Calculated densities of states near the Fermi level of crystals of space group Pmmm that contain sulfur

Using r2SCAN as implemented in GPAW, we computed the densities of states near the Fermi level of 7 crystals of space group Pmmm that contain sulfur. The table below summarizes these values. The column for mean atomic mass is derived from each formula and does not depend on the calculations.

| crystal | mean atomic mass (u) | DOS within 0.2 eV of the Fermi level (states/eV per atom) |
|---|---|---|
| Ge3SnS4 | 58.1 | 0.02 |
| Mg2Cd2TeS3 | 62.2 | 0.06 |
| Zn2Cd2TeS3 | 72.4 | 0.12 |
| Cd2Ge2TeS3 | 74.2 | 0.10 |
| Cd2Sn2TeS3 | 85.8 | 0.15 |
| Ba2AuSbS4 | 90.2 | 0.21 |
| CdHg2SnS4 | 95.1 | 0.17 |

Of all the entries, Ba2AuSbS4 reaches the highest density of states near the Fermi level, 0.21 states/eV per atom, whereas Ge3SnS4 shows the lowest, 0.02 states/eV per atom. There is a broad tendency for the mean atomic mass to be higher in crystals whose density of states near the Fermi level is higher. The trend does not hold for Zn2Cd2TeS3 and Cd2Ge2TeS3. Although the density of states near the Fermi level of Zn2Cd2TeS3, 0.12 states/eV per atom, is higher than that of Cd2Ge2TeS3, 0.10 states/eV per atom, its mean atomic mass is lower, at 72.4 u against 74.2 u.